Crystals of space group R3m, calculated volume per atom and band gap

Logged here are 10 crystals of space group R3m with their volume per atom and band gap, computed at the PBE level using the unnamed code. The column of mean atomic mass comes from the chemical formula, not from the calculations.

| crystal | volume per atom (Å³) | mean atomic mass (u) | band gap (eV) |
|---|---|---|---|
| KBr | 51.5 | 59.50 | 4.23 |
| CdAgBr3 | 44.8 | 92.00 | 1.14 |
| RbTlS | 37.2 | 107.30 | 1.81 |
| Mg3Cd2Te5 | 35.2 | 93.57 | 1.25 |
| TeS2 | 27.4 | 63.91 | 0.94 |
| TlSe2 | 26.2 | 120.77 | 0.00 |
| MgSn2N2 | 20.9 | 57.95 | 0.00 |
| Al3B2As5 | 19.6 | 47.72 | 0.43 |
| ZrSi7 | 16.2 | 35.98 | 0.00 |
| Si5C3 | 13.0 | 22.06 | 0.18 |

Taken across the table, the crystals with the larger band gap mostly show the larger volume per atom too. It does not hold for Al3B2As5 against TlSe2: band gap 0.43 eV against 0.00 eV, but volume per atom 19.6 Å³ against 26.2 Å³, so the volume per atom of Al3B2As5 is smaller.